The effective hole mass and band gap of 8 crystals of space group P1 are given below. Each value is a calculated result. The calculations used r2SCAN in the unnamed code.

| crystal | hole mass (mₑ) | band gap (eV) |
|---|---|---|
| Al5Ga2InSb4As4 | 0.23 | 0.3 |
| Al5GaIn2Sb4As4 | 0.23 | 0.4 |
| GaInAg2TeSe3 | 0.21 | 0.6 |
| Zn2HgSe3 | 0.49 | 0.7 |
| ZnCd8Hg3Se10S2 | 0.21 | 0.7 |
| Al5Ga2InAs2P6 | 0.34 | 1.8 |
| ScGa2InO6 | 4.05 | 2.8 |
| Sc2AlGa4InO12 | 5.04 | 3.4 |

Of all crystals here, Sc2AlGa4InO12 has the largest band gap. Its value is 3.4 eV. The smallest band gap is that of Al5Ga2InSb4As4, at 0.3 eV. The effective hole mass mostly grows with the band gap. A few crystals may break this pattern. An exception: GaInAg2TeSe3 has a band gap of 0.6 eV, above the 0.3 eV of Al5Ga2InSb4As4. Its effective hole mass, 0.21 mₑ, is smaller than the 0.23 mₑ of Al5Ga2InSb4As4. The 3 crystals that contain selenium have a mean band gap of 0.7 eV. The remaining crystals average 1.7 eV.